10 point defects in crystals that contain sulfur, maximum gap near the Fermi level, distance to the site's neighbours and change in volume per atom. All values calculated with LDA in GPAW.

| crystal | crystal structure | defect | max. gap near the Fermi level (eV) | mean distance to neighbours (Å) | change in volume (%) |
|---|---|---|---|---|---|
| CuBS2 | I-42d | 25% Zn | 1.4 | 2.27 | 1.147 |
| Zn2SeS | P3m1 | 25% P | 0.6 | 2.33 | 0.024 |
| AlAgS2 | P3m1 | 12.5% Te | 1.1 | 2.60 | 5.941 |
| Zn4CdSe2S3 | R3m | As-doped, cell of 30 atoms | 0.9 | 2.35 | -0.217 |
| In2S3 | R-3c | 12.5% Cd | 0.6 | 2.62 | 0.032 |
| W2Se3S | P3m1 | As-doped, cell of 24 atoms | 0.6 | 2.53 | -0.935 |
| WS2 | R3m | 12.5% Sb | 0.7 | 2.72 | 2.269 |
| SrLi2GeS4 | I-42m | Bi-doped, +0.8% biaxial strain in the (001) plane, cell of 32 atoms | 1.0 | 2.53 | 1.956 |
| AgGaS2 | I-42d | Na-doped, cell of 32 atoms | 1.0 | 2.57 | 0.965 |
| ZnS | zinc blende | 25% Ag | 1.6 | 2.40 | 3.495 |

The 3 crystals that contain selenium have a mean maximum gap near the Fermi level of 0.7 eV, the others one of 1.1 eV. As a tendency, maximum gap near the Fermi level is larger in crystals whose change in volume per atom is larger. Compare WS2 with 12.5% Sb and Na-doped AgGaS2: change in volume per atom 2.269 % against 0.965 %, maximum gap near the Fermi level 0.7 eV against 1.0 eV. Here the larger change in volume per atom comes with a maximum gap near the Fermi level that is smaller.